For this exercise we take 9 point defects in crystals that contain oxygen and tabulate their distance to the site's neighbours and change in volume per atom. Every value was calculated with SevenNet-l3i5, using SevenNet.

<table>
<tr><th>crystal</th><th>crystal structure</th><th>defect</th><th>mean distance to neighbours (Å)</th><th>change in volume (%)</th></tr>
<tr><td>MgAlInO4</td><td>R3m</td><td>Ti-doped, cell of 28 atoms</td><td>1.966</td><td>2.1</td></tr>
<tr><td>GaPO4</td><td>I-4</td><td>V-doped, cell of 30 atoms</td><td>1.736</td><td>4.9</td></tr>
<tr><td>MgZnSiO4</td><td>Imma</td><td>Li-doped, cell of 28 atoms</td><td>2.130</td><td>−1.0</td></tr>
<tr><td>AlGa2InO6</td><td>R3</td><td>Zn-doped, cell of 40 atoms</td><td>2.185</td><td>−0.8</td></tr>
<tr><td>ZnIn4CdO8</td><td>F-43m</td><td>6.25% N</td><td>2.163</td><td>0.6</td></tr>
<tr><td>Ga2CO</td><td>R3m</td><td>F-doped, cell of 28 atoms</td><td>2.338</td><td>2.7</td></tr>
<tr><td>MgZn5O6</td><td>Cm</td><td>Ga-doped, cell of 24 atoms</td><td>1.910</td><td>0.5</td></tr>
<tr><td>GeSnO4</td><td>I4_1/a</td><td>25% In</td><td>2.121</td><td>3.1</td></tr>
<tr><td>CdO</td><td>rock salt</td><td>Br-doped, cell of 32 atoms</td><td>2.646</td><td>4.4</td></tr>
</table>

No crystal in the table exceeds the distance to the site's neighbours of Br-doped CdO, which is 2.646 Å, and none falls below that of V-doped GaPO4, which is 1.736 Å. In this table there is no clear relation between the change in volume per atom and the distance to the site's neighbours.